# Calculated mean nearest-neighbour distance and Fermi velocity of crystals of space group Pmm2 that contain nitrogen

Below are 9 crystals of space group Pmm2 that contain nitrogen. Their mean nearest-neighbour distance and Fermi velocity come from PBE calculations run in Quantum ESPRESSO 7.5. The mean atomic mass is not a calculated result. It follows directly from the formula.

| crystal | mean atomic mass (u) | mean nearest-neighbour distance (Å) | mean Fermi velocity (×10⁵ m/s) |
|---|---|---|---|
| Hf2TeN | 124.6 | 2.52 | 3.7 |
| Hf2SeN | 112.5 | 2.45 | 3.6 |
| Hf2SN | 100.8 | 2.41 | 3.6 |
| TaWN2 | 98.2 | 2.22 | 5.0 |
| WMoSiN | 80.5 | 2.28 | 3.7 |
| GaInSbN | 80.1 | 2.24 | 7.2 |
| CrWSiN | 69.5 | 2.17 | 2.7 |
| TiWCN | 64.4 | 2.16 | 2.5 |
| AlInAsN | 57.7 | 2.15 | 7.4 |

Of the crystals in the table, Hf2TeN has the largest mean nearest-neighbour distance, 2.52 Å, and AlInAsN the smallest, 2.15 Å. As a tendency, the crystals with the higher mean atomic masses are also those with the larger mean nearest-neighbour distances, with some exceptions.

TaWN2 and WMoSiN go the other way. Although the mean atomic mass of TaWN2 is higher (98.2 u versus 80.5 u), its mean nearest-neighbour distance of 2.22 Å is smaller than the 2.28 Å found for WMoSiN. Replacing one element by the next heavier one of its group raises the mean nearest-neighbour distance each time: Hf2SN 2.41 Å, Hf2SeN 2.45 Å, Hf2TeN 2.52 Å.